**Results for gallium vacancies: maximum shift of a host atom and defect formation energy**

This memo reports the maximum shift of a host atom and defect formation energy of 18 gallium vacancies. All values were calculated with PBE using VASP 6.6.1.

<table>
<tr><th>crystal</th><th>crystal structure</th><th>defect</th><th>max. shift of a host atom (Å)</th><th>defect formation energy (eV)</th></tr>
<tr><td>AlGa5P2N4</td><td>P3m1</td><td>Ga vacancy (site 1 of 5), cell of 35 atoms</td><td>0.534</td><td>-0.116</td></tr>
<tr><td>Al3GaSb2P2</td><td>P-4m2</td><td>Ga vacancy, cell of 31 atoms</td><td>0.388</td><td>1.605</td></tr>
<tr><td>GaIn2Sb3</td><td>P3m1</td><td>Ga vacancy, cell of 23 atoms</td><td>0.813</td><td>2.097</td></tr>
<tr><td>Ga4Sb3P</td><td>P-43m</td><td>Ga vacancy, cell of 31 atoms</td><td>0.352</td><td>2.103</td></tr>
<tr><td>GaBP2</td><td>R3m</td><td>Ga vacancy, +1% biaxial strain in the (0001) plane, cell of 27 atoms</td><td>0.402</td><td>2.482</td></tr>
<tr><td>Ga2In3As5</td><td>Cm</td><td>Ga vacancy (site 2 of 2), cell of 29 atoms</td><td>0.387</td><td>3.136</td></tr>
<tr><td>GaF3</td><td>R-3c</td><td>Ga vacancy, cell of 31 atoms</td><td>0.604</td><td>3.183</td></tr>
<tr><td>GaP</td><td>wurtzite</td><td>Ga vacancy, −1.5% biaxial strain in the (0001) plane, cell of 35 atoms</td><td>0.206</td><td>3.189</td></tr>
<tr><td>AlGaSe3</td><td>R-3</td><td>Ga vacancy, cell of 29 atoms</td><td>0.178</td><td>3.213</td></tr>
<tr><td>Ga6SbAs2P3</td><td>P3m1</td><td>Ga vacancy (next to 4 P), cell of 35 atoms</td><td>0.222</td><td>3.624</td></tr>
<tr><td>GaInAsP</td><td>R3m</td><td>Ga vacancy, cell of 27 atoms</td><td>0.282</td><td>3.641</td></tr>
<tr><td>Ta6GaPb</td><td>Pm-3</td><td>Ga vacancy, cell of 31 atoms</td><td>0.130</td><td>4.006</td></tr>
<tr><td>AlGa2P3</td><td>P3m1</td><td>Ga vacancy (site 2 of 2), cell of 23 atoms</td><td>0.052</td><td>4.180</td></tr>
<tr><td>GaAlP2</td><td>P-4m2</td><td>Ga vacancy, cell of 31 atoms</td><td>0.053</td><td>4.560</td></tr>
<tr><td>LaGa2BiO6</td><td>R3</td><td>Ga vacancy (site 1 of 2), cell of 29 atoms</td><td>0.353</td><td>6.413</td></tr>
<tr><td>GaInN2</td><td>P3m1</td><td>Ga vacancy, −1% biaxial strain in the (0001) plane, cell of 35 atoms</td><td>0.341</td><td>6.670</td></tr>
<tr><td>GaAgO2</td><td>P6_3/mmc</td><td>Ga vacancy, cell of 31 atoms</td><td>0.146</td><td>7.832</td></tr>
<tr><td>GaIn3O6</td><td>R3</td><td>Ga vacancy, cell of 39 atoms</td><td>0.257</td><td>9.089</td></tr>
</table>

In general, crystals with a larger maximum shift of a host atom have a lower defect formation energy, although the relation is not strict. This does not hold for the Ga vacancy in LaGa2BiO6 and the Ga vacancy in GaP. The maximum shift of a host atom is 0.353 Å for the Ga vacancy in LaGa2BiO6 and 0.206 Å for the Ga vacancy in GaP, whereas the defect formation energy is 6.413 eV for the Ga vacancy in LaGa2BiO6 and 3.189 eV for the Ga vacancy in GaP, so that the defect formation energy of the Ga vacancy in LaGa2BiO6 is higher.